### Data set of crystals that contain gallium: Young's modulus, formation energy and transverse speed of sound

The Young's modulus, formation energy and transverse speed of sound listed here for 6 crystals that contain gallium are calculated values. We obtained them with PBE+D3 in SIESTA. Keep in mind that the mean atomic mass is fixed by the formula alone and is not a calculated result.

```
crystal	structure	Young's modulus (GPa)	formation energy (eV/atom)	transverse speed of sound (km/s)	mean atomic mass (u)
GaN	wurtzite	270.1	-0.6707	4.254	41.87
AlGa2InO6	R3	234.3	-2.0568	3.875	37.72
AlGaSbP	P3m1	91.3	-0.2845	2.963	62.36
AlGaSbAs	P3m1	85.3	-0.2721	2.722	73.35
Al3GaSb4	P-43m	77.8	-0.1758	2.641	79.71
AlGa3Sb4	P-43m	76.7	-0.1711	2.464	90.40
```

GaN has the highest Young's modulus in the table, at 270.1 GPa. The lowest Young's modulus belongs to AlGa3Sb4, at 76.7 GPa. The order by Young's modulus and the order by transverse speed of sound are identical for every crystal in the table.